### Calculated net spin moment per atom and band gap of crystals that contain chlorine

Calculated values (LDA, CP2K) of the net spin moment per atom and band gap are tabulated for 6 crystals that contain chlorine. The crystal structures had been relaxed beforehand with rVV10. Mean atomic masses are taken from the formulas, not from the calculations.

```
crystal    structure  net moment per atom (μB)  mean atomic mass (u)  band gap (eV)
FeCl2      CdI2 type                      1.33                 42.25          0.000
FeBrCl         P-3m1                      1.33                 57.07          0.000
CrCl3            R-3                      0.75                 39.59          1.347
CrCl3         P3_212                      0.75                 39.59          1.405
MnAlCl2O2       Pmm2                      0.67                 30.80          0.000
CrAlCl2O2       Pmm2                      0.50                 30.31          0.790
```

A tendency is seen for the net spin moment per atom to be larger in crystals whose mean atomic mass is higher. Averaged over the 3 crystals that contain chromium, the net spin moment per atom is 0.67 μB. Over the remaining crystals it is 1.11 μB.